**Calculated mean nearest-neighbour distance, minimum direct gap, ionisation energy and surface energy for films with (11-20) faces**

The mean nearest-neighbour distance, minimum direct gap, ionisation energy and surface energy in the following table were computed in SIESTA with WC, for 15 films with (11-20) faces.

| crystal | crystal structure | film | mean nearest-neighbour distance (Å) | minimum direct gap (eV) | ionisation energy (eV) | surface energy (J/m²) |
|---|---|---|---|---|---|---|
| MgZn2N2(11-20) | P-3m1 | 9.9 Å | 1.95 | 0.399 | 4.169 | 2.10 |
| LuScBiSb(11-20) | R3m | 4.3 Å | 2.85 | 0.756 | 4.213 | 0.98 |
| Sn2SbCl(11-20) | R-3m | 4.5 Å | 2.81 | 0.203 | 4.308 | 0.34 |
| Bi(11-20) | R-3m | 6.9 Å | 2.95 | 0.335 | 4.471 | 0.52 |
| Ge4SnTe4S(11-20) | R3m | 4.2 Å | 2.71 | 0.783 | 4.644 | 0.29 |
| LaOF(11-20) | R-3m | 8.0 Å | 2.36 | 4.303 | 4.648 | 0.97 |
| Si7C(11-20) | P3m1 | 7.3 Å | 2.16 | 0.516 | 4.825 | 0.93 |
| AlInSbN(11-20) | P3m1 | 3.9 Å | 2.08 | 1.506 | 4.992 | 0.31 |
| AgInTe2(11-20) | R3m | 9.3 Å | 2.76 | 0.698 | 5.060 | 0.22 |
| ZnSnTeC(11-20) | R3m | 3.8 Å | 2.16 | 1.480 | 5.125 | 0.52 |
| In2PN(11-20) | P3m1 | 7.8 Å | 2.23 | 0.761 | 5.249 | 0.51 |
| ZnCdTeSe(11-20) | R3m | 8.8 Å | 2.53 | 1.654 | 5.491 | 0.37 |
| Zn2TeS(11-20) | R3m | 6.1 Å | 2.39 | 2.015 | 5.537 | 0.38 |
| K4NaCl5(11-20) | R-3m | 8.8 Å | 2.94 | 4.763 | 5.581 | 0.31 |
| CdZnS2(11-20) | R3m | 4.0 Å | 2.32 | 2.690 | 6.019 | 0.43 |

There is a general tendency for the ionisation energy and the minimum direct gap to rise together, though not in every case. Compare In2PN(11-20) and LaOF(11-20): the ionisation energy is higher for In2PN(11-20) (5.249 eV, against 4.648 eV), but the minimum direct gap is smaller (0.761 eV, against 4.303 eV). If you separate the 3 crystals that contain antimony from the others, the mean ionisation energy comes to 4.504 eV for them and 5.068 eV for the rest.